Below are minimum direct gap and density for 10 crystals that contain oxygen. These are calculated values, obtained with vdW-DF3-opt1 in Quantum ESPRESSO 7.5. Unlike the other columns, the mean atomic mass follows directly from the formula.

```
crystal,mean atomic mass (u),minimum direct gap (eV),density (g/cm³)
Ca2SiO4 (I4/mmm),24.61,5.1,3.87
SrHfO3 (R-3c),62.82,4.2,7.68
SrZrO3 (R-3c),45.37,3.7,5.45
ZrO2 (P2_1/c),41.07,3.6,5.83
KNbO3 (Amm2),36.00,2.7,4.65
ZnAlNO (Pmc2_1),30.59,2.3,4.57
H5C5N3O (P-1),8.79,2.2,1.62
SrSnO3 (R-3c),50.87,2.0,6.34
ZnGaNO (Pmc2_1),41.28,1.2,5.88
MgScNO (P4/mmm),24.82,0.8,3.93
```

No clear link between the minimum direct gap and the mean atomic mass is seen here. The calculations say nothing about whether each crystal can be made. Some of them exist only on paper.